# Work function and density of states near the Fermi level of films with (010) faces

This table covers 8 films with (010) faces. The columns give work function and density of states near the Fermi level, calculated with PBEsol using SIESTA 5.4.2. The geometries used here were relaxed with LDA first.

```
crystal           crystal structure                    film  work function (eV)  DOS within 0.2 eV of the Fermi level (states/eV per atom)
TiMo(010)                      Cmmm                  13.8 Å               4.349                                                       1.12
Fe3CoNiPd(010)                 Amm2                   3.6 Å               4.518                                                       1.08
HfTiGe2(010)                   Amm2                   7.5 Å               3.679                                                       0.72
TiNbO4(010)                    Cmmm                   6.7 Å               3.988                                                       0.63
Ni2SiGe(010)                 Pmc2_1                   5.6 Å               4.235                                                       0.62
InSb(010)                      Pmmn                  14.6 Å               4.297                                                       0.46
NiAuSn8(010)                   C222                  17.1 Å               3.998                                                       0.43
Li3AlCoNiO6(010)                  –  8 Å, Ni at the surface               4.804                                                       0.27
```

In these data, the density of states near the Fermi level does not follow the work function in any clear way. The density of states near the Fermi level ranges from 0.27 states/eV per atom for Li3AlCoNiO6(010) to 1.12 states/eV per atom for TiMo(010).